Calculated mean nearest-neighbour distance and work function for films with (010) faces

The table below lists the mean nearest-neighbour distance and work function of 14 films with (010) faces, calculated with r2SCAN in VASP.

```
crystal,crystal structure,film,mean nearest-neighbour distance (Å),work function (eV)
Si2GeC5(010),Cm,4.5 Å,1.64,5.263
GaIn2Sb2As(010),Imm2,5.7 Å,2.81,5.045
ZnAsS(010),Pnma,5.5 Å,2.33,5.006
ZnNiS4(010),P2_1/c,11.4 Å,2.17,4.924
NiSi(010),Pmmn,13.1 Å,2.31,4.924
CoPtSiGe(010),Pmc2_1,18.1 Å,2.30,4.658
TaNb3As2P2(010),Cm,8.4 Å,2.49,4.610
TiAl2CoNi2(010),Amm2,8.1 Å,2.36,4.598
Ti2SiGe(010),C2/m,9.1 Å,2.61,4.143
ZrMo2N3(010),Cmc2_1,7.5 Å,2.13,4.059
HfTiSiGe(010),P2_1/m,7.4 Å,2.54,3.785
TiSi(010),Cmmm,4.1 Å,2.61,3.596
TiTaAl3Co(010),Amm2,3.7 Å,2.46,3.553
ZrNb2CN2(010),Immm,6.7 Å,2.17,2.770
```

In the table, GaIn2Sb2As(010) has the largest mean nearest-neighbour distance and Si2GeC5(010) the smallest, with values of 2.81 Å and 1.64 Å respectively. The mean nearest-neighbour distance does not appear to follow the work function in any clear way across this table.